Here we have 9 crystals that contain vanadium, and the table gives their maximum atomic spin moments as we calculate them with LDA in VASP 6.6.1. Before these calculations, we relax the crystal structures with a different method, r2SCAN. We don't compute the mean atomic mass. It follows directly from the chemical formula.

\begin{tabular}{lrrr}
\hline
crystal & structure & max. spin moment of an atom (μB) & mean atomic mass (u) \\
\hline
V2Zn5Pt & C222 & 1.065 & 78.0 \\
VCuI2F & P2/m & 2.513 & 77.5 \\
V2Zn5Al & C222 & 1.393 & 57.0 \\
SrZrVPbO6 & F-43m & 0.817 & 53.3 \\
V2IrRuO6 & R3 & 1.450 & 49.1 \\
Nb2VWO8 & Cmm2 & 1.571 & 45.7 \\
Zr2VWO8 & Cmmm & 2.131 & 45.4 \\
TiVO4 & Pmc2\_1 & 0.956 & 27.1 \\
TiVO4 & Pnc2 & 0.914 & 27.1 \\
\hline
\end{tabular}

Sorting by mean atomic mass doesn't sort the crystals by maximum atomic spin moment in any clear way. V2Zn5Pt and VCuI2F have almost the same mean atomic mass, 78.0 u and 77.5 u, but their maximum atomic spin moment differs clearly: 1.065 μB against 2.513 μB.